Calculations with LDA in CP2K 2026.2 give the maximum atomic spin moment and density of states near the Fermi level of 8 point defects in crystals that contain tellurium, collected in the table. All structures had been relaxed with rev-vdW-DF2 prior to these calculations.

```
crystal    crystal structure                                             defect  max. spin moment of an atom (μB)  DOS within 0.4 eV of the Fermi level (states/eV per atom)
FeTe                  P4/nmm                       Te vacancy, cell of 31 atoms                             2.526                                                       0.73
VCrTe2Se2              P-6m2                Te-on-Cr antisite, cell of 24 atoms                             0.988                                                       0.69
VMoTe3Se                P3m1  Mo-on-Te antisite (site 3 of 3), cell of 24 atoms                             0.986                                                       0.62
CrMoTe4                P-6m2                       Cr vacancy, cell of 23 atoms                             0.000                                                       0.58
Ni2SbTe2            P6_3/mmc                                           8.33% Mn                             3.331                                                       0.56
CrTeSe                  P3m1                       Te vacancy, cell of 26 atoms                             3.004                                                       0.52
CrTe2                  P-3m1                         Se-doped, cell of 27 atoms                             3.055                                                       0.50
TiMoTeS3                P3m1                         Sb-doped, cell of 24 atoms                             0.000                                                       0.42
```

Knowing the maximum atomic spin moment of a crystal in this table says little about its density of states near the Fermi level. The mean maximum atomic spin moment is 0.329 μB among the 3 crystals that contain molybdenum and 2.581 μB among the others.